## Crystals of space group Fm-3m that contain oxygen: calculated minimum optical phonon frequency and lattice parameter a

The minimum optical phonon frequency and lattice parameter a shown below for 9 crystals of space group Fm-3m that contain oxygen were calculated with MACE-MPA-0, with every run done in MACE 0.3.16.

```
crystal,min. optical phonon at Γ (cm⁻¹),a (Å)
LiOsSi2O6,-280,7.6906
Sr2HgOsO6,-214,8.4183
HgPb2TeO6,-211,8.4506
Sr2RuBiO6,-194,8.4677
Ca2TiReO6,-192,7.8578
HfRuSn2O6,-157,8.1274
Mg2Sc6O,74,9.1258
Ba2ZnMoO6,95,8.2290
Ba2TaAlO6,133,8.0482
```

Set against the lattice parameter a, the minimum optical phonon frequency of these crystals shows no evident trend. At the two ends of the lattice parameter a range stand Mg2Sc6O, at the top with 9.1258 Å, and LiOsSi2O6, at the bottom with 7.6906 Å. Some frequencies in the table are listed as negative. By convention, these are imaginary frequencies, and they show that the structure, as given, is not stable. A calculation of this type does not establish that a crystal can be made, and several of the crystals here exist only on paper.